Volume per atom and maximum atomic spin moment computed for crystals of three elements

For 13 crystals of three elements, volume per atom and maximum atomic spin moment were calculated with PBE+U using VASP and are tabulated below. The mean atomic mass column comes from the formula alone.

```
crystal             volume per atom (Å³)  max. spin moment of an atom (μB)  mean atomic mass (u)
MgFe11O16 (Pmm2)                   11.30                              4.30                    32
Eu2YMn (Pnma)                      33.05                              6.83                   112
Eu2RhSi3 (P6/mmm)                  22.05                              6.70                    82
Gd2Pd9Ge3 (C2/c)                   17.12                              6.90                   106
NaNi3F7 (Imma)                     11.99                              1.85                    30
Eu4Au9Pd13 (P-6m2)                 20.58                              6.72                   145
Sr2GdAs6 (P2_1/c)                  27.22                              6.99                    87
Na4VF7 (P1)                        17.49                              1.90                    23
VTl5F9 (Pmc2_1)                    20.53                              0.99                    83
In2CoF8 (P2_1/c)                   13.99                              2.80                    40
Mn2P3O10 (P2_1/m)                  12.37                              4.38                    24
Ca2Mn7F18 (P-1)                    14.19                              4.68                    30
BaNiF4 (Cmc2_1)                    15.14                              1.83                    45
```

The volume per atom ranges from 11.30 Å³ for MgFe11O16 to 33.05 Å³ for Eu2YMn. In most cases a crystal with a higher mean atomic mass also has a larger volume per atom. The trend does not hold for MgFe11O16 and Na4VF7. MgFe11O16 has the higher mean atomic mass, 32 u against 23 u, but its volume per atom is smaller, 11.30 Å³ against 17.49 Å³. Mean volume per atom: 25.23 Å³ for the 3 crystals that contain europium, 16.13 Å³ for the rest.